For 9 films with (110) faces, the table reports the mean nearest-neighbour distance, surface energy, minimum direct gap and electron affinity. All entries come from PBE calculations that we run in SIESTA.

| crystal | crystal structure | film | mean nearest-neighbour distance (Å) | surface energy (J/m²) | minimum direct gap (eV) | electron affinity (eV) |
|---|---|---|---|---|---|---|
| In2Si2O7(110) | C2/m | 5.2 Å | 1.752 | 0.975 | 1.800 | 5.46 |
| TiC(110) | zinc blende | 14.9 Å | 2.021 | 1.987 | 0.339 | 2.97 |
| TiSnS4(110) | Imma | 7.6 Å | 2.421 | 0.287 | 0.542 | 5.59 |
| GaCuSe2(110) | I-42d | 8.1 Å | 2.421 | 0.375 | 1.115 | 4.01 |
| ZnTe(110) | zinc blende | 6.6 Å | 2.671 | 0.298 | 1.885 | 3.39 |
| Na2S(110) | antifluorite | 7.0 Å | 2.792 | 0.450 | 2.188 | 2.05 |
| Na2Se(110) | antifluorite | 19.4 Å | 2.933 | 0.370 | 2.106 | 2.41 |
| SrCl2(110) | fluorite | 12.2 Å | 2.990 | 0.314 | 4.838 | 1.12 |
| BaTe(110) | rock salt | 19.7 Å | 3.463 | 0.560 | 1.869 | 1.81 |

The electron affinity and the mean nearest-neighbour distance run in opposite directions: where the electron affinity is larger, the mean nearest-neighbour distance is usually smaller. The trend does not hold for TiSnS4(110) and TiC(110). Although the electron affinity of TiSnS4(110) is larger (5.59 eV against 2.97 eV), its mean nearest-neighbour distance is larger (2.421 Å against 2.021 Å).